### Calculated minimum direct gap and effective electron mass for crystals of space group P2_1/m

The 11 crystals of space group P2_1/m in the following table were each treated with PBEsol in VASP, and the table shows the calculated minimum direct gap and effective electron mass.

```json
[
  {"crystal": "BaSeS3", "minimum direct gap (eV)": 0.836, "electron mass (mₑ)": 0.41},
  {"crystal": "Sc3InN4", "minimum direct gap (eV)": 0.851, "electron mass (mₑ)": 0.45},
  {"crystal": "Rb2AgSbO4", "minimum direct gap (eV)": 1.039, "electron mass (mₑ)": 0.44},
  {"crystal": "AlBiS3", "minimum direct gap (eV)": 1.394, "electron mass (mₑ)": 0.42},
  {"crystal": "SiGeSnN4", "minimum direct gap (eV)": 1.777, "electron mass (mₑ)": 0.28},
  {"crystal": "HfGe2N4", "minimum direct gap (eV)": 1.833, "electron mass (mₑ)": 0.39},
  {"crystal": "Rb2AgPO4", "minimum direct gap (eV)": 2.172, "electron mass (mₑ)": 0.46},
  {"crystal": "Na2SiSnCO7", "minimum direct gap (eV)": 3.235, "electron mass (mₑ)": 0.59},
  {"crystal": "K2SiSnCO7", "minimum direct gap (eV)": 3.320, "electron mass (mₑ)": 0.67},
  {"crystal": "LuTa3O9", "minimum direct gap (eV)": 3.530, "electron mass (mₑ)": 0.99},
  {"crystal": "CsPH2O4", "minimum direct gap (eV)": 5.425, "electron mass (mₑ)": 0.47}
]
```

The effective electron mass and the minimum direct gap broadly move together. A crystal with a larger effective electron mass will usually have a larger minimum direct gap, though not always. Sc3InN4 and HfGe2N4 go against this tendency. The effective electron mass is larger for Sc3InN4 (0.45 mₑ) than for HfGe2N4 (0.39 mₑ), whereas the minimum direct gap of Sc3InN4, 0.851 eV, is smaller than that of HfGe2N4, 1.833 eV.

Another pair that breaks the pattern is BaSeS3 and SiGeSnN4. Although BaSeS3 has the larger effective electron mass, at 0.41 mₑ compared with 0.28 mₑ, its minimum direct gap of 0.836 eV is smaller than that of SiGeSnN4, which is 1.777 eV. The mean effective electron mass is 0.60 mₑ among the 6 crystals that contain oxygen and 0.39 mₑ among the remainder.